# Volume per atom and formation energy across crystals of space group Pmm2 that contain carbon

This table holds calculated values of the volume per atom and formation energy for 14 crystals of space group Pmm2 that contain carbon. The calculations were done in VASP at the PBE level.

| crystal | volume per atom (Å³) | formation energy (eV/atom) |
|---|---|---|
| Ta8C3N5 | 11.0 | -0.80 |
| TiWCN | 10.4 | -0.52 |
| Lu4Ni2C5 | 13.2 | -0.42 |
| Dy2Lu2Ni2C5 | 13.7 | -0.38 |
| Cd6B2C3O3 | 15.2 | 0.05 |
| Si3GeSnC3 | 13.8 | 0.17 |
| Si3SnPbC3 | 15.3 | 0.34 |
| Si3Ge2SnC2 | 16.9 | 0.39 |
| SiSnPbC | 23.7 | 0.39 |
| SiGe2C | 16.3 | 0.40 |
| SiPb2C | 24.4 | 0.46 |
| SiSn2C | 21.3 | 0.46 |
| Ge5C3 | 14.6 | 0.52 |
| GeSn2C | 22.5 | 0.61 |

The volume per atom ranges from 10.4 Å³ for TiWCN up to 24.4 Å³ for SiPb2C. Crystals with a higher formation energy mostly have a larger volume per atom as well, although this is a tendency rather than a strict rule. An exception appears with Ge5C3 and SiSnPbC. The volume per atom of Ge5C3 is smaller (14.6 Å³, against 23.7 Å³ for SiSnPbC), even though Ge5C3 has the higher formation energy (0.52 eV/atom, against 0.39 eV/atom).

With PBE, calculated volumes usually come out slightly above measured ones, and the densities correspondingly slightly below. These calculations are silent on whether the crystals can be made in practice. Several of them may exist only on paper.